Calculated values of gap between filled and empty levels and maximum atomic spin moment are given below for 6 point defects in crystals that contain nitrogen. All calculations were performed with vdW-DF-C09 in SIESTA 5.4.2. Before these calculations, the structures were relaxed with PBE.

```
crystal  crystal structure                                      defect  gap between filled and empty levels (eV)  max. spin moment of an atom (μB)
BN                       –            C-doped, sheet, cell of 32 atoms                                     0.498                               0.4
AlBN2                 P3m1                  Pb-doped, cell of 36 atoms                                     0.149                               0.3
Ge2N2O              Cmc2_1                Ge vacancy, cell of 29 atoms                                     0.134                               0.9
Si2GeN4                 Pm                   S-doped, cell of 28 atoms                                     0.034                               0.3
SiGeN2O                 Cm                  In-doped, cell of 30 atoms                                     0.000                               0.2
Sn3N4                Fd-3m  Sn vacancy (6-fold site), cell of 27 atoms                                     0.000                               0.5
```

Across the table, the maximum atomic spin moment shows no clear dependence on the gap between filled and empty levels.